For 8 films with (111) faces I computed the density of states near the Fermi level and work function with r2SCAN. The calculations were carried out in VASP 6.6.1, and the table summarizes the results. All calculations start from structures that I relaxed previously with PBE.

```
crystal        crystal structure                     film  DOS within 0.2 eV of the Fermi level (states/eV per atom)  work function (eV)
CeSn3(111)                     –   8 Å, Ce at the surface                                                      1.710               3.942
Ru(111)                      fcc                   17.6 Å                                                      1.186               4.969
K(111)                       bcc                    7.6 Å                                                      0.847               2.109
Ir4Ru2P3(111)                  –  10 Å, Ru at the surface                                                      0.712               4.668
PdSe2(111)                  Pa-3                   10.9 Å                                                      0.679               5.617
TiH2(111)               fluorite                   23.0 Å                                                      0.602               4.074
LiZn(111)                  Fd-3m                   10.7 Å                                                      0.353               2.833
Ir2P(111)           antifluorite                    9.7 Å                                                      0.296               4.980
```

Of the crystals in the table, PdSe2(111) has the largest work function, 5.617 eV, and K(111) has the smallest, 2.109 eV. Across this set, the work function does not follow the density of states near the Fermi level in any clear way.